Computed volume per atom and minimum optical phonon frequency for crystals of space group P-4m2 that contain nitrogen

For 13 crystals of space group P-4m2 that contain nitrogen, the table gives the volume per atom and minimum optical phonon frequency as obtained from r2SCAN calculations carried out with VASP 6.6.1.

| crystal | volume per atom (Å³) | min. optical phonon at Γ (cm⁻¹) |
|---|---|---|
| B2PN | 8.71 | 427.8 |
| GaBN2 | 8.43 | 341.4 |
| B2AsN | 9.57 | 327.2 |
| GaAlN2 | 10.91 | 258.7 |
| GaAl3N4 | 10.66 | 201.3 |
| ScAl5N6 | 11.04 | 127.8 |
| ScGa5N6 | 11.93 | 105.7 |
| AlGaIn2N4 | 13.10 | 99.1 |
| Al2Ga3InN6 | 11.70 | 96.9 |
| In2PN | 20.25 | 89.4 |
| ScIn5N6 | 15.46 | 66.7 |
| KMgScN2 | 19.16 | 55.9 |
| AlInSbN | 20.42 | 35.4 |

As a rule, though not always, a crystal with a larger volume per atom has a lower minimum optical phonon frequency. B2PN and GaBN2 show that the rule can fail. The volume per atom is larger for B2PN (8.71 Å³) than for GaBN2 (8.43 Å³), whereas the minimum optical phonon frequency is higher for B2PN (427.8 cm⁻¹) than for GaBN2 (341.4 cm⁻¹).